# Point defects in crystals that contain sulfur: gap between filled and empty levels and maximum atomic spin moment

We calculated gap between filled and empty levels and maximum atomic spin moment for 7 point defects in crystals that contain sulfur. All values come from r2SCAN calculations carried out in the unnamed code. Structural relaxation was carried out in advance with r2SCAN+rVV10, and the values were calculated for those structures.

```
crystal  crystal structure                        defect  gap between filled and empty levels (eV)  max. spin moment of an atom (μB)
SnS2                P6_3mc    Au-doped, cell of 54 atoms                                     0.400                              0.26
CrSBr                 Pmmn  Cr vacancy, cell of 35 atoms                                     0.167                              2.78
ZrS2             CdI2 type     W-doped, cell of 27 atoms                                     0.000                              1.11
PdGeS3                C2/m    Bi-doped, cell of 30 atoms                                     0.261                              0.26
SiS2                  Ibam    Fe-doped, cell of 48 atoms                                     0.507                              3.16
HfS2             CdI2 type    Fe-doped, cell of 27 atoms                                     0.000                              3.51
Sb2S3                 Pnma     W-doped, cell of 40 atoms                                     0.384                              1.63
```

Within this set, there is no evident tendency linking maximum atomic spin moment with gap between filled and empty levels.